Notes on crystals that contain nickel: densities of states near the Fermi level

The following 16 crystals that contain nickel were calculated with PBEsol. The program was FLEUR. The table shows their densities of states near the Fermi level. Each structure had first been relaxed with a different method, r2SCAN. The mean atomic mass is not a result of the calculations. It follows directly from the formula.

```
crystal	structure	DOS within 0.2 eV of the Fermi level (states/eV per atom)	mean atomic mass (u)
NiW	P4/mmm	0.924	121.27
In2Ni3Bi2	C2/m	0.504	117.67
Ni2Pt2SiGe	P4mm	0.132	101.38
In4Ni3Ag	Im-3m	0.391	92.90
La2Ni3	Cmce	0.865	90.78
In2Ni3Sn	P6/mmm	0.565	87.40
HfNiSi2	Pmn2_1	0.279	73.34
NiPd2PtSi4	Pm	0.282	72.37
Ni2Pd2SiGe	P4mm	0.155	71.82
NiAs2	Pnnm	0.393	69.51
ZrZnNi4	F-43m	0.623	65.23
TaAl3Ni2	P4/mmm	0.390	63.21
Al4CoNi2Pt	P4/mmm	0.473	59.92
AlNi4	I4/m	1.376	52.35
AlNi	C2/m	0.521	42.84
CoNi2Si6	I4/mmm	0.158	38.31
```

Among these crystals, the density of states near the Fermi level of AlNi4 is highest, namely 1.376 states/eV per atom. That of Ni2Pt2SiGe is lowest, namely 0.132 states/eV per atom. For these crystals, the density of states near the Fermi level and the mean atomic mass appear to be unrelated. The mean density of states near the Fermi level is 0.201 states/eV per atom among the 5 crystals that contain silicon. It is 0.639 states/eV per atom among all other entries. In density of states near the Fermi level, Ni2Pd2SiGe and CoNi2Si6 are nearly alike, at 0.155 states/eV per atom and 0.158 states/eV per atom. In mean atomic mass they differ clearly, at 71.82 u and 38.31 u.